Calculated mean nearest-neighbour distance, formation energy, Young's modulus and Debye temperature of crystals of space group Pmm2 that contain silicon

What follows are 8 crystals of space group Pmm2 that contain silicon with their mean nearest-neighbour distance, formation energy, Young's modulus and Debye temperature. Every value comes from our own PET-OMat-S calculations in UPET.

\begin{tabular}{lrrrr}
\hline
crystal & mean nearest-neighbour distance (Å) & formation energy (eV/atom) & Young's modulus (GPa) & elastic Debye temperature (K) \\
\hline
ZrV2MoSi4 & 2.5642 & -0.2891 & 137.4 & 411.2 \\
Si5Ge3 & 2.3994 & 0.0173 & 130.7 & 468.2 \\
Ti3WSi4 & 2.6204 & -0.3943 & 162.0 & 428.1 \\
CoIrSiGe & 2.4028 & -0.2256 & 193.7 & 363.9 \\
TiTaV2Si4 & 2.5677 & -0.3485 & 120.5 & 361.8 \\
Ti2TaNbSi8 & 2.5190 & -0.4586 & 205.4 & 515.7 \\
Ti3MoSi4 & 2.6152 & -0.4371 & 165.2 & 484.4 \\
ZnSiSbP & 2.4196 & -0.0466 & 80.9 & 312.0 \\
\hline
\end{tabular}

The mean nearest-neighbour distance and the formation energy mostly move in opposite directions here, with a few crystals out of step. An exception to watch for is Ti3WSi4. Its mean nearest-neighbour distance of 2.6204 Å is above the 2.5190 Å of Ti2TaNbSi8, and still its formation energy (-0.3943 eV/atom) is higher than that of Ti2TaNbSi8 (-0.4586 eV/atom). If we take only the 4 crystals that contain titanium, the formation energy averages -0.4096 eV/atom. Over the remaining crystals it averages -0.1360 eV/atom.